**Calculated substitution energy and gap between filled and empty levels of iron-doped crystals**

Listed: 8 iron-doped crystals, with their substitution energy and gap between filled and empty levels from r2SCAN+rVV10 calculations in the unnamed plane-wave code.

```
crystal    crystal structure                      defect  substitution energy (eV)  gap between filled and empty levels (eV)
In2Si2O7                C2/m  Fe-doped, cell of 44 atoms                     6.308                                      0.97
CuInS2                 I-42d  Fe-doped, cell of 32 atoms                     0.654                                      0.27
SiC              zinc blende  Fe-doped, cell of 54 atoms                     3.785                                      0.66
BaLa2PdO5             P4/mbm  Fe-doped, cell of 36 atoms                    -0.905                                      1.34
MgCrF6                   R-3  Fe-doped, cell of 32 atoms                     3.086                                      0.00
GaSe                P6_3/mmc  Fe-doped, cell of 32 atoms                     1.795                                      0.07
Ge                  P6_3/mmc  Fe-doped, cell of 48 atoms                     2.334                                      0.50
MgVO3                   Cmcm  Fe-doped, cell of 40 atoms                     4.034                                      0.00
```

No clear link between substitution energy and gap between filled and empty levels is visible here. All defects are taken as neutral. The energies refer to exchange of atoms with the pure elements.